## Table of ionisation energy, minimum direct gap and electron affinity across films with (001) faces that contain oxygen

This memo covers 12 films with (001) faces that contain oxygen. Their ionisation energy, minimum direct gap and electron affinity come from PBE calculations run in GPAW and are given in the table that follows. Structural relaxation was done separately, with PBEsol, ahead of the calculations reported here.

```
crystal	crystal structure	film	ionisation energy (eV)	minimum direct gap (eV)	electron affinity (eV)
CO2(001)	P4_12_12	4.2 Å	8.732	5.55	3.321
Li2CO3(001)	C2/c	11.2 Å	6.071	5.15	1.021
AlHO2(001)	Pa-3	11.9 Å	6.962	4.33	2.648
ZrGeO4(001)	I4_1/a	10.5 Å	7.484	3.95	3.575
ZrO2(001)	I4_1/amd	5.3 Å	5.886	3.77	2.264
MgO(001)	–	8 Å, Mg at the surface	5.349	3.74	1.608
SiO2(001)	P4_12_12	5.3 Å	7.656	3.55	4.124
TiO2(001)	Pbcn	12.2 Å	6.866	2.49	4.380
Ti2SO3(001)	–	9 Å, S at the surface	7.172	2.20	5.155
Hf2SeO3(001)	–	10 Å, Se at the surface	6.178	2.04	4.137
SnO2(001)	rutile	4.8 Å	6.204	0.82	5.660
Sb2O3(001)	Pccn	5.4 Å	5.698	0.55	5.146
```

In most rows, a larger electron affinity is paired with a smaller minimum direct gap. Treat this as a tendency, not a rule. A counterexample: CO2(001) (electron affinity 3.321 eV, minimum direct gap 5.55 eV) and MgO(001) (electron affinity 1.608 eV, minimum direct gap 3.74 eV). The electron affinity of CO2(001) is larger, yet its minimum direct gap is larger. Of the crystals listed, SnO2(001) has the largest electron affinity (5.660 eV) and Li2CO3(001) has the smallest electron affinity (1.021 eV).